For 12 point defects in crystals that contain sulfur, the maximum gap near the Fermi level, change in volume per atom and distance to the site's neighbours were calculated with PBE+D3(BJ) using VASP, and the results are collected in the table below.

```
crystal    crystal structure                                                               defect  max. gap near the Fermi level (eV)  change in volume (%)  mean distance to neighbours (Å)
Sn2SeS3                   Cm                                           Al-doped, cell of 24 atoms                                0.46                -4.412                            2.470
MoSeS                 P6_3mc  P-doped, +1.5% biaxial strain in the (0001) plane, cell of 24 atoms                                0.29                -1.626                            2.411
Mo4TeS7                   Pm                                                               25% Re                                0.26                -1.009                            2.498
MoS2                P6_3/mmc                                           As-doped, cell of 24 atoms                                0.51                -0.419                            2.526
HfSeS                   P3m1                                           Cl-doped, cell of 27 atoms                                0.61                -0.080                            2.671
WS2                 P6_3/mmc                                                             6.25% As                                0.68                -0.067                            2.533
WSeS                   P-6m2                                           As-doped, cell of 24 atoms                                0.67                -0.027                            2.543
Al4TeSe2S               P3m1                  6.25% Sn, +0.75% biaxial strain in the (0001) plane                                0.44                 0.032                            2.677
WMoTeS3                 P3m1                                                             8.33% Cl                                0.29                 0.135                            2.527
Ga2SeS                   R3m                                                             7.14% Cd                                0.87                 0.218                            2.563
GaInSeS                 P3m1                                                             8.33% As                                0.22                 0.295                            2.568
ZrTiS4                 P-3m1                                           Bi-doped, cell of 24 atoms                                0.24                 4.162                            2.672
```

As the change in volume per atom becomes larger, the distance to the site's neighbours mostly becomes larger too, with some exceptions. The trend does not hold everywhere. Compare WMoTeS3 with 8.33% Cl and Cl-doped HfSeS, with a change in volume per atom of 0.135 % and -0.080 % respectively. Although WMoTeS3 with 8.33% Cl has the larger change in volume per atom, its distance to the site's neighbours of 2.527 Å is smaller than the 2.671 Å found for Cl-doped HfSeS. Comparing GaInSeS with 8.33% As with Al4TeSe2S with 6.25% Sn gives another counter-example: the change in volume per atom of GaInSeS with 8.33% As is 0.295 % and that of Al4TeSe2S with 6.25% Sn is 0.032 %, so GaInSeS with 8.33% As has the larger change in volume per atom, but its distance to the site's neighbours is smaller, at 2.568 Å against 2.677 Å. Al4TeSe2S with 6.25% Sn has the largest distance to the site's neighbours in the table, at 2.677 Å, whereas the smallest distance to the site's neighbours belongs to P-doped MoSeS, at 2.411 Å. For the 4 crystals that contain molybdenum, the mean distance to the site's neighbours comes to 2.490 Å. For all other crystals it is 2.587 Å.